**Formation energy, mean nearest-neighbour distance, maximum zone-centre phonon frequency without LO shift and density across crystals that contain cadmium**

Below are formation energy, mean nearest-neighbour distance, maximum zone-centre phonon frequency without LO shift and density of 12 crystals that contain cadmium. None of the values is measured. They were computed in UPET 0.3.1 with PET-OMat-S.

```
crystal,structure,formation energy (eV/atom),mean nearest-neighbour distance (Å),"max. phonon at Γ, no LO shift (cm⁻¹)",density (g/cm³)
Cd2Fe3Co3C2,P4mm,0.112,2.08,606,8.608
Be3CdSe2S2,R3m,-0.746,2.20,602,4.070
CdCo6Cu2Si3,Cmmm,-0.215,2.39,404,8.093
Mg3CdTe4,Cm,-0.776,2.83,267,4.128
Mg3Zn2Cd3Te8,Pm,-0.612,2.76,262,4.779
K2CdCl4,I4/mmm,-1.736,2.75,233,2.511
CdNiAg3Se4,P-43m,-0.060,2.56,166,5.902
KCdSb,P6_3mc,-0.333,3.08,146,3.721
HfCdBi2,R-3m,0.017,3.24,138,10.359
Cd2AsBr,P-6m2,-0.270,2.90,136,5.994
Cd2SbCl,R-3m,-0.340,2.99,122,5.664
Cd2AgAuBi2,R3m,-0.004,2.95,115,9.919
```

- The trend is positive. A higher formation energy usually comes with a higher density.
- KCdSb and Mg3CdTe4 form an exception. KCdSb has a higher formation energy (-0.333 eV/atom against -0.776 eV/atom). Its density is lower all the same (3.721 g/cm³ against 4.128 g/cm³).
- The formation energy spans from -1.736 eV/atom for K2CdCl4 to 0.112 eV/atom for Cd2Fe3Co3C2.